Net spin moment per atom and work function for films with (001) faces that contain platinum

These are my PBEsol results from GPAW for 8 films with (001) faces that contain platinum, listing the net spin moment per atom and work function of each.

| crystal | crystal structure | film | net moment per atom (μB) | work function (eV) |
|---|---|---|---|---|
| Ni2PdPt(001) | – | 9 Å, Pt at the surface | 0.564 | 5.5 |
| VPt4Si2Ge(001) | – | 7 Å, V at the surface | 0.253 | 4.7 |
| CoNi2CuPt(001) | – | 12 Å, Pt at the surface | 0.581 | 5.5 |
| Co5Pt(001) | P2/m | 12.2 Å | 1.500 | 5.2 |
| Co2PtRh(001) | – | 9 Å, Rh at the surface | 1.308 | 5.0 |
| Co2PtSi(001) | – | 9 Å, Si at the surface | 0.639 | 5.1 |
| Ni3Pt2(001) | C2/m | 4.1 Å | 0.666 | 5.0 |
| CoPt(001) | P2/m | 12.9 Å | 1.096 | 5.4 |

The 3 crystals that contain nickel have a mean work function of 5.3 eV, the others one of 5.1 eV. In this set, the net spin moment per atom and the work function don't seem to be connected in any obvious way.